For 9 crystals of space group P6_3/mmc, the elastic constant C44 and maximum zone-centre phonon frequency without LO shift were calculated with rVV10 using the unnamed plane-wave code, and the results are collected in the following table.

```
crystal  C44 (GPa)  max. phonon at Γ, no LO shift (cm⁻¹)
ReTe2        14.57                                   207
B3AsN2        3.37                                  1389
MoTe2        16.31                                   273
MoS2         13.78                                   446
WTe2         17.20                                   231
BP            6.33                                   953
WS2          14.36                                   418
WO2          12.12                                   695
WSe2         14.48                                   290
```

Where the elastic constant C44 is higher, the maximum zone-centre phonon frequency without LO shift is mostly lower. Compared with ReTe2, MoTe2 has the higher elastic constant C44 (16.31 GPa against 14.57 GPa). Even so, its maximum zone-centre phonon frequency without LO shift is higher: 273 cm⁻¹ against 207 cm⁻¹. The maximum zone-centre phonon frequency without LO shift decreases steadily through WO2 695 cm⁻¹, WS2 418 cm⁻¹, WSe2 290 cm⁻¹, WTe2 231 cm⁻¹, where a single element descends its group.